## Crystals of two elements compared by volume per atom, minimum direct gap and density

Using CP2K at the revPBE+D3(BJ) level, we computed the volume per atom, minimum direct gap and density of 12 crystals of two elements. The table collects these results. Mind that the mean atomic mass was not calculated in the same sense as the other columns: it is fixed by the chemical formula.

| crystal | structure | mean atomic mass (u) | volume per atom (Å³) | minimum direct gap (eV) | density (g/cm³) |
|---|---|---|---|---|---|
| KI | rock salt | 83.0 | 43.5 | 4.3 | 3.168 |
| InS | C2/m | 73.4 | 22.5 | 1.4 | 5.420 |
| MgF2 | fluorite | 20.8 | 10.5 | 6.9 | 3.284 |
| RbBr | CsCl type | 82.7 | 35.9 | 4.4 | 3.826 |
| InSe | P6_3/mmc | 96.9 | 29.0 | 0.4 | 5.544 |
| SrS | rock salt | 59.8 | 26.8 | 3.0 | 3.710 |
| ZnS | zinc blende | 48.7 | 19.1 | 2.3 | 4.232 |
| SnO2 | Imma | 50.2 | 21.5 | 1.7 | 3.877 |
| ZnF2 | fluorite | 34.5 | 10.9 | 4.2 | 5.255 |
| KH | rock salt | 20.1 | 22.2 | 3.7 | 1.501 |
| BN | rock salt | 12.4 | 5.2 | 5.9 | 3.952 |
| ZnSe | wurtzite | 72.2 | 22.4 | 1.5 | 5.344 |

The density ranges from 1.501 g/cm³ for KH to 5.544 g/cm³ for InSe. In most cases, the crystal with the higher density has the smaller minimum direct gap. The tendency does not hold for BN and KH. The density of BN is higher, 3.952 g/cm³ against 1.501 g/cm³, but its minimum direct gap, 5.9 eV, is larger than that of KH, 3.7 eV. The 3 crystals that contain zinc have a mean density of 4.944 g/cm³, the others one of 3.809 g/cm³. Although RbBr and SnO2 agree closely in density (3.826 g/cm³ and 3.877 g/cm³), the minimum direct gap of RbBr is 4.4 eV and that of SnO2 is 1.7 eV.